Table of density of states near the Fermi level and Fermi velocity for crystals that contain vanadium

For 9 crystals that contain vanadium, the table gives the density of states near the Fermi level and Fermi velocity as calculated with TPSS using VASP. Structural relaxation preceded these calculations and used PBE.

```
crystal  structure  DOS within 0.2 eV of the Fermi level (states/eV per atom)  mean Fermi velocity (×10⁵ m/s)
TaVSi2        R-3m                                                      0.795                             3.5
TaVSiC         R3m                                                      0.898                             3.4
VNi2          Immm                                                      0.892                             3.4
HfVN2        P-6m2                                                      0.469                             3.1
HfV3        P4/mmm                                                      1.545                             2.9
VC         WC type                                                      0.677                             2.8
VNiF           R3m                                                      0.938                             2.7
TaVN2         P3m1                                                      0.402                             2.6
TaVGe2        R-3m                                                      1.043                             2.2
```

The density of states near the Fermi level and the Fermi velocity vary here without a clear connection.